Here are 10 films with (100) faces with their ionisation energy and surface energy, calculated with r2SCAN using VASP.

| crystal | crystal structure | film | ionisation energy (eV) | surface energy (J/m²) |
|---|---|---|---|---|
| CsAuBr3(100) | I4/mmm | 7.6 Å | 6.7 | 0.1 |
| CdSb2(100) | Pna2_1 | 11.3 Å | 4.6 | 0.3 |
| In2AgAsSe2(100) | I-4m2 | 4.3 Å | 4.7 | 0.4 |
| Al2O3(100) | C2/m | 5.8 Å | 7.3 | 0.8 |
| Ga3As2P(100) | I-4m2 | 10.0 Å | 5.3 | 0.8 |
| Al4GaP5(100) | Imm2 | 7.8 Å | 6.0 | 1.0 |
| Sc2O3(100) | C2/m | 16.9 Å | 6.8 | 1.2 |
| HfSnO4(100) | Cmmm | 13.5 Å | 7.8 | 1.2 |
| NaNiO2(100) | C2/m | 10.0 Å | 5.8 | 1.3 |
| CaLaAlO4(100) | I4mm | 7.4 Å | 4.9 | 1.4 |

- The highest ionisation energy belongs to HfSnO4(100) (7.8 eV), while CdSb2(100) has the lowest (4.6 eV).
- As far as this table goes, knowing the ionisation energy tells you little about the surface energy.
- With 6.7 eV for CsAuBr3(100) and 6.8 eV for Sc2O3(100), the ionisation energy is close, but the surface energy comes out at 0.1 J/m² and 1.2 J/m² respectively.
- Averaged over the 5 crystals that contain oxygen, the ionisation energy comes to 6.5 eV. For the rest it is 5.5 eV.